Calculations with PBE in the unnamed plane-wave code gave the maximum shift of a host atom, density of states near the Fermi level and outward shift of the neighbours of 21 point defects in crystals that contain copper, which are listed here.

| crystal | crystal structure | defect | max. shift of a host atom (Å) | DOS within 0.4 eV of the Fermi level (states/eV per atom) | mean outward shift of neighbours (Å) |
|---|---|---|---|---|---|
| Cu6SeS5 | P3m1 | S vacancy (site 1 of 5), cell of 35 atoms | 0.595 | 0.406 | 0.395 |
| CuO | P4_2/mmc | Cu vacancy, cell of 31 atoms | 0.212 | 0.547 | 0.206 |
| Sr2CuO3 | Immm | Sr vacancy, cell of 29 atoms | 0.206 | 0.172 | 0.181 |
| Y3ScCu4 | Im-3m | Y-on-Cu antisite, cell of 32 atoms | 0.179 | 0.855 | 0.172 |
| Cu5AuSn2 | Amm2 | Sn-on-Cu antisite (site 3 of 3), cell of 32 atoms | 0.510 | 0.285 | 0.100 |
| La2CuO4 | Cmce | O vacancy (5-fold site), cell of 27 atoms | 1.169 | 0.110 | 0.083 |
| Al4CoCu2Ir | Cmm2 | Al-on-Co antisite, cell of 32 atoms | 0.233 | 0.291 | 0.053 |
| CuAu6 | R-3m | Au-on-Cu antisite, cell of 28 atoms | 0.105 | 0.288 | 0.048 |
| Ti3Ta3Cu2Ru4 | P-3m1 | Ti vacancy (8-fold site), cell of 35 atoms | 0.094 | 0.572 | 0.023 |
| Cu8Ag3AuSn4 | Cm | Au-on-Ag antisite (next to 2 Ag, 1 Au, 5 Cu and 4 Sn), cell of 32 atoms | 0.074 | 0.303 | 0.006 |
| TiCuW | P3m1 | Ti-on-W antisite, cell of 27 atoms | 0.068 | 1.149 | 0.004 |
| AlCu | R-3m | Al vacancy, cell of 31 atoms | 0.057 | 0.353 | −0.017 |
| FeCu2GeS4 | I-42m | Cu vacancy, cell of 31 atoms | 0.070 | 0.346 | −0.036 |
| Al3NiCu2 | P2/m | Ni vacancy, cell of 23 atoms | 0.061 | 0.220 | −0.038 |
| CaCu5 | P6/mmm | Ca vacancy, cell of 35 atoms | 0.209 | 0.367 | −0.046 |
| CuAg5Sn2 | Pmm2 | Sn vacancy (site 1 of 2), cell of 31 atoms | 0.123 | 0.304 | −0.046 |
| Al8CoCuRu2 | P4/mmm | Cu-on-Al antisite, cell of 24 atoms | 0.145 | 0.388 | −0.048 |
| CuAg11Sn4 | Fmm2 | Sn vacancy (site 1 of 2), cell of 31 atoms | 0.105 | 0.287 | −0.057 |
| AlCu3Ag3Sn | Pm | Sn vacancy, cell of 31 atoms | 0.470 | 0.320 | −0.062 |
| MnCuAs | Pnma | Cu-on-As antisite, cell of 24 atoms | 0.329 | 0.606 | −0.078 |
| CuBi | NiAs type | Cu-on-Bi antisite, cell of 32 atoms | 0.141 | 0.416 | −0.140 |

No consistent relation between the density of states near the Fermi level and the outward shift of the neighbours is apparent here.